The table below gives the formation energy and volume per atom of 9 crystals of space group P-62m that contain nickel, as calculated with PBE in VASP. The mean atomic mass in the table was not calculated but follows from the formula of each crystal.

| crystal | formation energy (eV/atom) | volume per atom (Å³) | mean atomic mass (u) |
|---|---|---|---|
| TbMn4Ni | 0.21 | 15.85 | 72.9 |
| Ni6Sn2P | -0.29 | 13.50 | 69.0 |
| Ga2Ni6B | -0.31 | 11.00 | 55.8 |
| LaZnNi | -0.39 | 20.13 | 87.7 |
| Ni6Si2B | -0.48 | 10.34 | 46.6 |
| PrGa2Ni3 | -0.51 | 15.81 | 76.1 |
| LaAlNi | -0.52 | 20.28 | 74.9 |
| DyGa2Ni3 | -0.56 | 15.06 | 79.7 |
| Tb5NiBi3 | -0.69 | 27.06 | 164.5 |

The volume per atom and the mean atomic mass broadly rise together: the crystals with a larger volume per atom mostly have a higher mean atomic mass. This does not hold for TbMn4Ni and DyGa2Ni3. The volume per atom of TbMn4Ni is larger (15.85 Å³ against 15.06 Å³), but its mean atomic mass is lower, at 72.9 u against 79.7 u. Of all crystals listed, Tb5NiBi3 has the largest volume per atom, at 27.06 Å³, and Ni6Si2B the smallest, at 10.34 Å³.